The table lists 7 crystals that contain sulfur with their mean nearest-neighbour distance, bulk modulus and heat capacity at 300 K. All values were calculated with PET-OMAD-S in UPET.

| crystal | structure | mean nearest-neighbour distance (Å) | bulk modulus (GPa) | isobaric heat capacity at 300 K (J/(K·mol of atoms)) |
|---|---|---|---|---|
| ZnHgS2 | P-4m2 | 2.385 | 67 | 23.12 |
| Na4SeS | P4/mmm | 2.859 | 25 | 24.62 |
| Na3Sc2InS6 | C2/m | 2.652 | 51 | 23.58 |
| K2Li2TeS | Imma | 2.819 | 21 | 24.08 |
| CdZnS2 | P-4m2 | 2.382 | 67 | 22.93 |
| Sr4TeS3 | Pm-3m | 3.079 | 46 | 24.64 |
| NiAsS | P2_13 | 2.310 | 119 | 22.90 |

Without exception, the order by mean nearest-neighbour distance matches the order by heat capacity at 300 K. The heat capacity at 300 K spans a range from 22.90 J/(K·mol of atoms) for NiAsS to 24.64 J/(K·mol of atoms) for Sr4TeS3.